## Crystals of three elements: mean nearest-neighbour distance and formation energy

For 13 crystals of three elements, the mean nearest-neighbour distance and formation energy listed here come from calculations with r2SCAN, carried out in the unnamed code. One column stands apart: the mean atomic mass is read off the formula, not obtained from the calculations.

```
crystal             mean atomic mass (u)  mean nearest-neighbour distance (Å)  formation energy (eV/atom)
YInP2 (P4/mmm)                        66                                 2.80                       -0.91
In8NiAg3 (P422)                      108                                 2.79                       -0.05
GeSnS2 (R-3m)                         64                                 2.77                       -0.27
In3Sb2P (Imm2)                       103                                 2.66                       -0.26
MgNiCu (P3m1)                         49                                 2.54                        0.15
GaRu3Ge2 (P6/mmm)                     86                                 2.54                        0.02
Ge2Sn3C (P3m1)                        86                                 2.43                        0.48
Al3SiC2 (P6_3/mmc)                    22                                 2.16                        0.10
ZnSnO2 (C2/m)                         54                                 2.09                       -1.17
Ga2In5N7 (R3m)                        58                                 2.07                       -0.18
Ru3WO8 (Immm)                         51                                 1.92                       -1.47
Ta2MoO8 (Cmm2)                        53                                 1.87                       -2.69
Mg2NiH4 (Cmmm)                        16                                 1.72                       -0.18
```

At one end of the range stands YInP2, whose mean nearest-neighbour distance of 2.80 Å is the largest here. At the other end is Mg2NiH4, with 1.72 Å. Broadly speaking, a higher mean atomic mass goes hand in hand with a larger mean nearest-neighbour distance in this table. Not every crystal follows suit. Although Ga2In5N7 exceeds MgNiCu in mean atomic mass, with 58 u against 49 u, its mean nearest-neighbour distance of 2.07 Å is smaller than that of MgNiCu, which is 2.54 Å.